For 10 crystals with the wurtzite structure, the table gives band gaps as calculated with revTPSS in VASP. All structures come from an earlier relaxation with r2SCAN, a different method. Only the formula is needed for the mean atomic mass, so this column is not a calculated result.

| crystal | mean atomic mass (u) | band gap (eV) |
|---|---|---|
| AlN | 20.5 | 4.21 |
| GeC | 42.3 | 2.27 |
| AlP | 29.0 | 2.02 |
| CdTe | 120.0 | 0.93 |
| CdSe | 95.7 | 0.81 |
| GaAs | 72.3 | 0.66 |
| NbN | 53.5 | 0.00 |
| HgTe | 164.1 | 0.00 |
| HgSe | 139.8 | 0.00 |
| InSb | 118.3 | 0.00 |

The mean atomic mass and the band gap tend to move in opposite directions: a crystal whose mean atomic mass is higher usually has a smaller band gap. Compare CdTe with NbN: CdTe has the higher mean atomic mass, 120.0 u against 53.5 u, and still its band gap (0.93 eV) is larger than that of NbN (0.00 eV).